I ran r2SCAN calculations in VASP on 11 crystals that contain bismuth, and the table below collects their densities of states near the Fermi level. The crystal structures were relaxed beforehand with PBE. I took the mean atomic mass from the formula, not from the calculations.

```
crystal        structure  DOS within 0.2 eV of the Fermi level (states/eV per atom)  mean atomic mass (u)
CrBiPO            P4/nmm                                                       0.27                  77.0
Ga5Bi3P2            Imm2                                                       0.06                 103.8
GaIn3Bi4           P-43m                                                       0.07                 156.3
In3BiAs3P           Amm2                                                       0.17                 101.1
ErPtBi      half-Heusler                                                       0.89                 190.4
MgZr2TiBi2          Immm                                                       0.55                 112.1
LaPb2BiO6         P4/mmm                                                       0.24                  85.8
CdSnBiSb             R3m                                                       0.50                 140.5
KNb2BiO6            Pmm2                                                       0.36                  53.0
TiFe2BiO6             R3                                                       0.49                  46.5
GaIr2Bi            P-6m2                                                       0.42                 165.8
```

ErPtBi has the highest density of states near the Fermi level here (0.89 states/eV per atom), while Ga5Bi3P2 has the lowest (0.06 states/eV per atom). I find no clear link between the mean atomic mass and the density of states near the Fermi level for these crystals. The crystals that contain phosphorus, 3 in number, average 0.17 states/eV per atom in density of states near the Fermi level, while the rest average 0.44 states/eV per atom.